The effective hole mass and density in this table came from PBEsol calculations run in SIESTA, one for each of the 11 crystals of four elements.

```
crystal,structure,hole mass (mₑ),density (g/cm³)
GaAgHg2S4,Pmn2_1,0.166,6.213
ZnCdHg2S4,P-42m,0.178,6.170
GaInCdSe4,I-4,0.240,5.378
ZrTiPb2O6,P4/mmm,0.432,8.183
HgPb2SeS2,P-3m1,0.478,8.410
HfTi2Ni3Sn3,Imm2,0.811,8.515
Ba3ZrHf2O9,P4/mmm,1.171,7.693
BaTi2PbO6,Pmm2,1.361,7.102
HfSi2GeO8,P2/m,1.496,6.386
YAl2InO6,Imm2,1.496,5.807
LiPbBO4,I-4,2.543,5.781
```

The highest density in the table belonged to HfTi2Ni3Sn3 (8.515 g/cm³), and the lowest density belonged to GaInCdSe4 (5.378 g/cm³). Knowing the density of a crystal in this set told us little about its effective hole mass. The density alone did not settle the effective hole mass. YAl2InO6 at 5.807 g/cm³ and LiPbBO4 at 5.781 g/cm³ were close in density, yet their effective hole masses were 1.496 mₑ and 2.543 mₑ.